Iron-doped crystals: maximum atomic spin moment and density of states near the Fermi level

This table gives calculated maximum atomic spin moment and density of states near the Fermi level for 6 iron-doped crystals. The method is LDA, and the calculations were done in VASP 6.6.1. Before these calculations, the structures had been relaxed with PBEsol.

```
crystal   crystal structure                      defect  max. spin moment of an atom (μB)  DOS within 0.4 eV of the Fermi level (states/eV per atom)
Ru                      fcc  Fe-doped, cell of 27 atoms                             1.229                                                      1.057
MnAlCo2             Heusler  Fe-doped, cell of 32 atoms                             2.529                                                      0.792
MnCo2Sn             Heusler  Fe-doped, cell of 32 atoms                             3.017                                                      0.583
MoN                P6_3/mmc  Fe-doped, cell of 32 atoms                             0.001                                                      0.531
Zr2W2C3                 R3m  Fe-doped, cell of 28 atoms                             1.634                                                      0.414
Si2Ge3Sn               P3m1  Fe-doped, cell of 24 atoms                             1.547                                                      0.269
```

The density of states near the Fermi level does not follow the maximum atomic spin moment in any consistent way here. Among these crystals, Fe-doped MnCo2Sn has the largest maximum atomic spin moment (3.017 μB) and Fe-doped MoN the smallest maximum atomic spin moment (0.001 μB).